## Computed band gap and effective electron mass of crystals that contain germanium

Calculated values (vdW-DF-cx, SIESTA) of the band gap and effective electron mass are listed for 11 crystals that contain germanium. Structures: relaxed with PBE before these calculations. No calculation is needed for the mean atomic mass, which follows from the formula.

```
crystal     structure  mean atomic mass (u)  band gap (eV)  electron mass (mₑ)
CsRbGe2Br6     P4/mmm                  84.3           0.67               0.128
Ge3SnO8          Immm                  38.7           0.60               0.169
SiGe2SnO8        Cmm2                  35.0           1.17               0.221
HfGe3O8          Immm                  43.7           1.13               0.237
SiGe5N8           I-4                  35.9           2.00               0.237
Mg2SiGeO6          Cm                  24.5           3.07               0.358
Si2GeN4            Pm                  26.4           3.39               0.451
Y2SiGeO7           Cm                  35.5           4.36               0.477
Zr3Ge3N8         R-3m                  43.1           1.10               0.522
ZrSi4GeN8          P1                  27.7           2.25               0.584
SiGeO4             C2                  27.5           4.14               0.962
```

Effective electron mass and band gap mostly rise together: a larger effective electron mass usually means a larger band gap. Counterexample: Zr3Ge3N8 and SiGe5N8. Effective electron mass: 0.522 mₑ and 0.237 mₑ. Band gap: 1.10 eV and 2.00 eV. So Zr3Ge3N8 has the larger effective electron mass and yet the smaller band gap. Likewise, ZrSi4GeN8 has a larger effective electron mass than Si2GeN4 (0.584 mₑ compared with 0.451 mₑ), whereas its band gap is smaller (2.25 eV compared with 3.39 eV).

Whether each of these crystals can actually be made is not established by the calculations, and some are known only on paper.